### Point defects in crystals that contain tungsten: distance to the site's neighbours and density of states near the Fermi level

For 18 point defects in crystals that contain tungsten, we worked out the distance to the site's neighbours and density of states near the Fermi level. The method was r2SCAN, and the program was VASP 6.6.1. The table shows the values.

<table>
<tr><th>crystal</th><th>crystal structure</th><th>defect</th><th>mean distance to neighbours (Å)</th><th>DOS within 0.4 eV of the Fermi level (states/eV per atom)</th></tr>
<tr><td>W4MoN5</td><td>Amm2</td><td>12.5% Zr</td><td>2.2353</td><td>0.47</td></tr>
<tr><td>Ta2W3Si8Ge2</td><td>Fmm2</td><td>25% Ga</td><td>2.6742</td><td>0.24</td></tr>
<tr><td>HfW2</td><td>cubic Laves</td><td>Y-doped, cell of 24 atoms</td><td>3.2133</td><td>0.47</td></tr>
<tr><td>TiWGe2</td><td>Pmm2</td><td>6.25% Ga</td><td>2.8186</td><td>0.42</td></tr>
<tr><td>NbWTe2S2</td><td>–</td><td>16.7% Ta, sheet</td><td>2.6197</td><td>0.57</td></tr>
<tr><td>CrW2MoC4</td><td>Pmm2</td><td>12.5% Re</td><td>2.1812</td><td>0.20</td></tr>
<tr><td>NbW2</td><td>cubic Laves</td><td>Na-doped, cell of 24 atoms</td><td>3.1343</td><td>0.63</td></tr>
<tr><td>HfWN</td><td>P31m</td><td>P-doped, cell of 27 atoms</td><td>2.5622</td><td>0.32</td></tr>
<tr><td>WSi4C5</td><td>R3m</td><td>6.67% P</td><td>2.2872</td><td>0.21</td></tr>
<tr><td>TiTa2WSi4</td><td>Pmm2</td><td>Sc-doped, cell of 32 atoms</td><td>2.8344</td><td>0.43</td></tr>
<tr><td>Ba2FeWO6</td><td>Fm-3m</td><td>Ga-doped, cell of 40 atoms</td><td>2.0412</td><td>0.13</td></tr>
<tr><td>HfWC</td><td>P3m1</td><td>F-doped, cell of 27 atoms</td><td>2.3891</td><td>0.41</td></tr>
<tr><td>FeW3</td><td>Fm-3m</td><td>Ru-doped, cell of 32 atoms</td><td>2.6835</td><td>0.70</td></tr>
<tr><td>WMo2C3</td><td>P-6m2</td><td>Nb-doped, cell of 24 atoms</td><td>2.2338</td><td>0.23</td></tr>
<tr><td>WSiC2</td><td>P3m1</td><td>N-doped, cell of 32 atoms</td><td>1.9323</td><td>0.33</td></tr>
<tr><td>W2MoSi4Ge2</td><td>Fmm2</td><td>V-doped, cell of 27 atoms</td><td>2.6116</td><td>0.21</td></tr>
<tr><td>HfWCN</td><td>P3m1</td><td>Nb-doped, cell of 36 atoms</td><td>2.3055</td><td>0.35</td></tr>
<tr><td>ZrWS4</td><td>Pc</td><td>12.5% Sb</td><td>3.0393</td><td>0.46</td></tr>
</table>

In the table, the density of states near the Fermi level ranges from 0.13 states/eV per atom for Ga-doped Ba2FeWO6 to 0.70 states/eV per atom for Ru-doped FeW3. So Ru-doped FeW3 has the highest density of states near the Fermi level and Ga-doped Ba2FeWO6 the lowest density of states near the Fermi level. The density of states near the Fermi level and the distance to the site's neighbours tend to rise together. A crystal with a higher density of states near the Fermi level usually has a larger distance to the site's neighbours too. An exception is W4MoN5 with 12.5% Zr. Its density of states near the Fermi level is higher than that of Ta2W3Si8Ge2 with 25% Ga, at 0.47 states/eV per atom against 0.24 states/eV per atom. Its distance to the site's neighbours is smaller, though, at 2.2353 Å against 2.6742 Å.